# Mean nearest-neighbour distance, work function and density of states near the Fermi level for a set of films with (001) faces that contain iridium

For this report I calculated the mean nearest-neighbour distance, work function and density of states near the Fermi level of 12 films with (001) faces that contain iridium, using PBEsol in VASP, and the results are gathered in the table below.

<table>
<tr><th>crystal</th><th>crystal structure</th><th>film</th><th>mean nearest-neighbour distance (Å)</th><th>work function (eV)</th><th>DOS within 0.2 eV of the Fermi level (states/eV per atom)</th></tr>
<tr><td>IrGe(001)</td><td>–</td><td>9 Å, Ge at the surface</td><td>2.4560</td><td>4.64</td><td>0.4</td></tr>
<tr><td>IrTe2(001)</td><td>C2/m</td><td>8.8 Å</td><td>2.5748</td><td>4.54</td><td>0.3</td></tr>
<tr><td>Ir2Ru3O10(001)</td><td>–</td><td>8 Å, Ir at the surface</td><td>1.9019</td><td>4.86</td><td>0.9</td></tr>
<tr><td>NiPd2IrGe2(001)</td><td>P-4m2</td><td>12.7 Å</td><td>2.4682</td><td>4.76</td><td>0.5</td></tr>
<tr><td>Ir2Ru3(001)</td><td>–</td><td>9 Å, Ir at the surface</td><td>2.6283</td><td>5.51</td><td>1.3</td></tr>
<tr><td>GaIr3Ge2(001)</td><td>–</td><td>9 Å, Ga at the surface</td><td>2.4555</td><td>4.49</td><td>0.5</td></tr>
<tr><td>CoIr2(001)</td><td>C2/c</td><td>8.6 Å</td><td>2.5700</td><td>5.51</td><td>1.3</td></tr>
<tr><td>Co2PdIr(001)</td><td>–</td><td>9 Å, Ir at the surface</td><td>2.4530</td><td>5.47</td><td>1.4</td></tr>
<tr><td>IrWO4(001)</td><td>P2_1/c</td><td>10.4 Å</td><td>1.8947</td><td>5.21</td><td>0.3</td></tr>
<tr><td>IrO2(001)</td><td>–</td><td>10 Å, Ir at the surface</td><td>1.9264</td><td>5.05</td><td>0.7</td></tr>
<tr><td>Pt2Ir3(001)</td><td>–</td><td>10 Å, Pt at the surface</td><td>2.6993</td><td>5.66</td><td>1.2</td></tr>
<tr><td>Ir(001)</td><td>fcc</td><td>17.3 Å</td><td>2.6777</td><td>5.68</td><td>1.0</td></tr>
</table>

In most cases a larger work function goes with a higher density of states near the Fermi level. Ir(001) goes against this. Its work function is larger than that of Co2PdIr(001) (5.68 eV against 5.47 eV), yet its density of states near the Fermi level is lower (1.0 states/eV per atom against 1.4 states/eV per atom). Another case that does not fit is IrWO4(001) against NiPd2IrGe2(001). Although IrWO4(001) has the larger work function, at 5.21 eV rather than 4.76 eV, its density of states near the Fermi level of 0.3 states/eV per atom is lower than the 0.5 states/eV per atom calculated for NiPd2IrGe2(001). The work function is largest for Ir(001), at 5.68 eV, and smallest for GaIr3Ge2(001), at 4.49 eV.